**Density, volume per atom and product of resistivity and mean free path of crystals that contain nickel**

Here, 8 crystals that contain nickel are listed with their density, volume per atom and product of resistivity and mean free path. Each value was computed with r2SCAN+rVV10 in the unnamed code.

\begin{tabular}{lrrrr}
\hline
crystal & structure & density (g/cm³) & volume per atom (Å³) & resistivity × mean free path (×10⁻¹⁶ Ω m²) \\
\hline
NiAuSn2 & P-3m1 & 10.6 & 19.264 & 10.4 \\
Al5Ni & C2/m & 3.7 & 14.447 & 8.9 \\
Al3NiPtRu & P4mm & 9.2 & 13.040 & 13.1 \\
InNi3 & I4/mmm & 9.7 & 12.453 & 9.3 \\
Al3NiIrRu & P4mm & 9.4 & 12.750 & 15.4 \\
Al3Ni2Rh & P-3m1 & 6.8 & 12.261 & 8.0 \\
AlNi2Cu & P4/mmm & 7.8 & 11.105 & 18.3 \\
Al2Ni & P2\_1/m & 4.7 & 13.186 & 12.8 \\
\hline
\end{tabular}

The product of resistivity and mean free path does not show a clear connection to the density here. The largest product of resistivity and mean free path in the table belongs to AlNi2Cu (18.3 ×10⁻¹⁶ Ω m²). The smallest product of resistivity and mean free path belongs to Al3Ni2Rh (8.0 ×10⁻¹⁶ Ω m²).